Calculations with PBE in SIESTA supply the maximum atomic spin moments of 11 crystals that contain manganese, and these values make up the table below. Before these calculations, the structures were relaxed with a different method, PBEsol. The mean atomic mass in the table is not a result of the calculations. It follows directly from the chemical formula.

| crystal | structure | mean atomic mass (u) | max. spin moment of an atom (μB) |
|---|---|---|---|
| Ti2MnCrO6 | R3 | 30 | 4.1 |
| MnAlBi2O6 | Amm2 | 60 | 3.5 |
| Mn2CoNi | P4/mmm | 57 | 3.2 |
| MnAl3O6 | R3 | 23 | 3.6 |
| Mn3Cd2Te5 | R3m | 103 | 4.5 |
| MnFeW2Si4 | Pmc2_1 | 74 | 1.3 |
| MgSc4MnSe8 | F-43m | 64 | 4.3 |
| MnSe | rock salt | 67 | 4.3 |
| MnFeNi9Pt | P3m1 | 70 | 3.4 |
| MnFeNi5Pd | P4/mmm | 64 | 3.6 |
| Ca2MnFeSi2 | P-4m2 | 41 | 2.1 |

No clear tendency links the mean atomic mass with the maximum atomic spin moment in this set of crystals. Grouping the table, we obtain a mean maximum atomic spin moment of 2.6 μB for the 4 crystals that contain iron and of 3.9 μB for all others. The largest maximum atomic spin moment in the table belongs to Mn3Cd2Te5 (4.5 μB), the smallest to MnFeW2Si4 (1.3 μB).